# Results for point defects in crystals that contain selenium: maximum gap near the Fermi level and change in volume per atom

This table holds maximum gap near the Fermi level and change in volume per atom of 17 point defects in crystals that contain selenium, all worked out by calculation in the unnamed code with r2SCAN.

```json
[
  {"crystal": "ZnAlGaSe4", "crystal structure": "I-4", "defect": "In-doped, cell of 35 atoms", "max. gap near the Fermi level (eV)": 2.45, "change in volume (%)": 1.1},
  {"crystal": "AlCuSe2", "crystal structure": "I-42d", "defect": "S-doped, cell of 32 atoms", "max. gap near the Fermi level (eV)": 1.55, "change in volume (%)": -1.0},
  {"crystal": "Bi2SeO2", "crystal structure": "I4/mmm", "defect": "25% In", "max. gap near the Fermi level (eV)": 1.44, "change in volume (%)": 1.6},
  {"crystal": "Ga2Se3", "crystal structure": "I4_1md", "defect": "Bi-doped, cell of 40 atoms", "max. gap near the Fermi level (eV)": 1.36, "change in volume (%)": 1.7},
  {"crystal": "AlAgSe2", "crystal structure": "I2_12_12_1", "defect": "Hg-doped, −1.5% biaxial strain in the (100) plane, cell of 32 atoms", "max. gap near the Fermi level (eV)": 1.24, "change in volume (%)": 1.4},
  {"crystal": "Mg2Cd3Te3Se2", "crystal structure": "Cm", "defect": "Sb-doped, cell of 30 atoms", "max. gap near the Fermi level (eV)": 1.24, "change in volume (%)": -0.2},
  {"crystal": "MgCdSe2", "crystal structure": "P3m1", "defect": "Sb-doped, cell of 36 atoms", "max. gap near the Fermi level (eV)": 1.19, "change in volume (%)": 1.2},
  {"crystal": "CuBSe2", "crystal structure": "I-42d", "defect": "12.5% Bi", "max. gap near the Fermi level (eV)": 1.14, "change in volume (%)": 4.8},
  {"crystal": "Mg2Pb4Se3S3", "crystal structure": "Cm", "defect": "Cl-doped, cell of 24 atoms", "max. gap near the Fermi level (eV)": 0.87, "change in volume (%)": 0.7},
  {"crystal": "NaCrSe2", "crystal structure": "R-3m", "defect": "Sb-doped, cell of 28 atoms", "max. gap near the Fermi level (eV)": 0.72, "change in volume (%)": 1.9},
  {"crystal": "Ga2CuAgTe2Se2", "crystal structure": "C2", "defect": "10% Zn", "max. gap near the Fermi level (eV)": 0.59, "change in volume (%)": -0.3},
  {"crystal": "ZrSeF2", "crystal structure": "P4/mmm", "defect": "Ti-doped, cell of 32 atoms", "max. gap near the Fermi level (eV)": 0.54, "change in volume (%)": -2.1},
  {"crystal": "PbSe", "crystal structure": "rock salt", "defect": "12.5% Na", "max. gap near the Fermi level (eV)": 0.51, "change in volume (%)": -3.0},
  {"crystal": "ZnCu2SiSe4", "crystal structure": "Pmn2_1", "defect": "In-doped, cell of 32 atoms", "max. gap near the Fermi level (eV)": 0.47, "change in volume (%)": 2.6},
  {"crystal": "CdSe", "crystal structure": "wurtzite", "defect": "Si-doped, cell of 36 atoms", "max. gap near the Fermi level (eV)": 0.39, "change in volume (%)": 0.0},
  {"crystal": "Cu2ZnSnSe4", "crystal structure": "I-42m", "defect": "Au-doped, cell of 32 atoms", "max. gap near the Fermi level (eV)": 0.35, "change in volume (%)": 1.5},
  {"crystal": "Pb2SeS", "crystal structure": "P4/mmm", "defect": "Sn-doped, cell of 32 atoms", "max. gap near the Fermi level (eV)": 0.26, "change in volume (%)": 0.2}
]
```

The change in volume per atom ranges from -3.0 % for PbSe with 12.5% Na to 4.8 % for CuBSe2 with 12.5% Bi. There is no clear relation between the change in volume per atom and the maximum gap near the Fermi level in this table. Taking the 3 crystals that contain lead, the change in volume per atom averages -0.7 %, against 1.0 % for the remainder.